**Band gaps of crystals with the fluorite structure**

Listed below are the band gaps of 6 crystals with the fluorite structure, as calculated with LDA in FLEUR. Before these calculations, the crystal structures had been relaxed with PBEsol. Unlike the other columns, the mean atomic mass was not calculated but taken from the formula.

| crystal | band gap (eV) | mean atomic mass (u) |
|---|---|---|
| BaCl2 | 5.273 | 69.4 |
| SrCl2 | 4.992 | 52.8 |
| CaCl2 | 4.511 | 37.0 |
| TiH2 | 0.000 | 16.6 |
| VH2 | 0.000 | 17.7 |
| MoSi2 | 0.000 | 50.7 |

A single element is replaced by the next heavier one from the same group in this series, and the band gap grows each time: CaCl2 4.511 eV, SrCl2 4.992 eV, BaCl2 5.273 eV. A larger band gap usually goes with a higher mean atomic mass in this table, with some exceptions. One exception is CaCl2: its band gap is larger than that of MoSi2 (4.511 eV against 0.000 eV), yet its mean atomic mass is lower, at 37.0 u against 50.7 u. Of the entries, 3 contain chlorine. Their mean band gap is 4.925 eV, while the remaining crystals average 0.000 eV.